**Calculated density of states near the Fermi level and volume per atom across crystals that contain tantalum**

We computed density of states near the Fermi level and volume per atom with PBE in VASP 6.6.1 for 10 crystals that contain tantalum, and the table gives the results.

| crystal | DOS within 0.2 eV of the Fermi level (states/eV per atom) | volume per atom (Å³) |
|---|---|---|
| TaNbAl6 (C2/m) | 0.1 | 16.0 |
| Ta4C (Pm-3m) | 0.8 | 16.2 |
| TaNbRe2 (P2/m) | 0.6 | 16.3 |
| TaGa6W (C2/m) | 0.4 | 15.8 |
| TaVCN (Cm) | 0.7 | 10.2 |
| HfTaCo4Si4 (Cmmm) | 0.5 | 13.0 |
| TiTaRe2 (P2/m) | 0.5 | 15.8 |
| TaMnMoP3 (R3) | 0.6 | 14.3 |
| TaPb2SbO6 (P4/mmm) | 0.2 | 14.7 |
| Sr2TaSbO6 (P4/mmm) | 0.1 | 14.8 |

Sorting the table by volume per atom does not bring the density of states near the Fermi level into any clear order. Although TaNbAl6 and TaGa6W share nearly the same volume per atom, 16.0 Å³ and 15.8 Å³, their densities of states near the Fermi level of 0.1 states/eV per atom and 0.4 states/eV per atom are clearly different.